Let's start with the table. It has 17 point defects in crystals that contain arsenic, and the distance to the site's neighbours and change in volume per atom for each come from calculations with PBE in GPAW 26.7.0.

```
crystal      crystal structure                      defect  mean distance to neighbours (Å)  change in volume (%)
ZrHfAs2                  P-6m2                      25% Sb                             2.89                 5.613
Ga3SbAs2                  P3m1                    16.7% Pb                             2.86                 7.591
CaZn2As2                 P-3m1  Sb-doped, cell of 30 atoms                             2.84                 4.092
Na2LiGaAs2                Cmce  Sn-doped, cell of 24 atoms                             2.81                 2.871
GaBAs2                   P-4m2  Te-doped, cell of 32 atoms                             2.78                 5.799
Al4GaSbAs4                 R3m  Te-doped, cell of 30 atoms                             2.75                 2.462
AlIn2As3                  P3m1  Sn-doped, cell of 24 atoms                             2.74                 2.999
Al2SbAs                     Cm                    16.7% Ge                             2.69                 1.405
Al2Ga3As5                  R3m  Bi-doped, cell of 30 atoms                             2.69                 2.224
Ga2SbAs                  P-4m2  Se-doped, cell of 32 atoms                             2.63                −0.143
Nb4AsP3                     C2                    6.25% Hf                             2.61                 0.844
WMoAsP3                     Cm                    16.7% Se                             2.59                 0.331
CaGa2As2                  R-3m  Ge-doped, cell of 35 atoms                             2.58                 0.858
Ga2In4SbAs5               P3m1                      20% Si                             2.57                −0.947
AlGaInAs3                   Cm  Ge-doped, cell of 24 atoms                             2.56                 1.471
Al3AsP2                     Cm  Se-doped, cell of 24 atoms                             2.55                −0.384
In2BAs2P                 I-4m2  Fe-doped, cell of 30 atoms                             2.48                 1.653
```

If you sort by distance to the site's neighbours, you'll see that the change in volume per atom mostly goes up along with it, so a larger distance to the site's neighbours tends to come with a larger change in volume per atom. Against the trend, Se-doped Ga2SbAs has a larger distance to the site's neighbours than Fe-doped In2BAs2P, 2.63 Å against 2.48 Å, and a change in volume per atom that is smaller, −0.143 % against 1.653 %.

Going by the trend, Nb4AsP3 with 6.25% Hf has the larger distance to the site's neighbours, 2.61 Å against 2.56 Å for Ge-doped AlGaInAs3, so one would expect the usual ordering in change in volume per atom. It does not hold here either, since 0.844 % for Nb4AsP3 with 6.25% Hf is smaller than 1.471 % for Ge-doped AlGaInAs3. The change in volume per atom spans from −0.947 % for Ga2In4SbAs5 with 20% Si up to 7.591 % for Ga3SbAs2 with 16.7% Pb. Averaged over the 4 crystals that contain phosphorus, the change in volume per atom is 0.611 %, while the others come to 2.792 %.